Crystals of three elements: densities of states near the Fermi level

For 12 crystals of three elements, the densities of states near the Fermi level were calculated with PBE+D3(BJ) using GPAW, and the results are collected in the following table. Unlike the other columns, the mean atomic mass is not calculated but is fixed by the chemical formula.

| crystal | structure | DOS within 0.2 eV of the Fermi level (states/eV per atom) | mean atomic mass (u) |
|---|---|---|---|
| Tl2BiSb | P4/mmm | 0.465 | 185 |
| TaNbS4 | P-6m2 | 0.813 | 67 |
| ZrTeSe | P-3m1 | 0.257 | 99 |
| ScNbS4 | P2/m | 0.133 | 44 |
| Sb4As3I3 | C2/m | 0.439 | 109 |
| SnBiF | P3m1 | 0.530 | 116 |
| TiSeS | P6_3mc | 0.270 | 53 |
| V2Te3Se | P3m1 | 0.450 | 94 |
| TaPtTe4 | C2/m | 0.608 | 148 |
| HfPtSe4 | P-3m1 | 0.131 | 115 |
| TaPtS4 | C2/m | 0.550 | 84 |
| TiMoS4 | P2/m | 0.545 | 45 |

No clear connection between the density of states near the Fermi level and the mean atomic mass can be seen among these crystals. Little separates ScNbS4 and HfPtSe4 in density of states near the Fermi level (0.133 states/eV per atom and 0.131 states/eV per atom), but their mean atomic mass clearly differs, at 44 u and 115 u respectively.

Of all the entries, HfPtSe4 shows the lowest density of states near the Fermi level and TaNbS4 the highest, with values of 0.131 states/eV per atom and 0.813 states/eV per atom respectively. If the table is divided into the 3 crystals that contain tantalum and the others, the mean density of states near the Fermi level of the two groups is 0.657 states/eV per atom and 0.358 states/eV per atom respectively.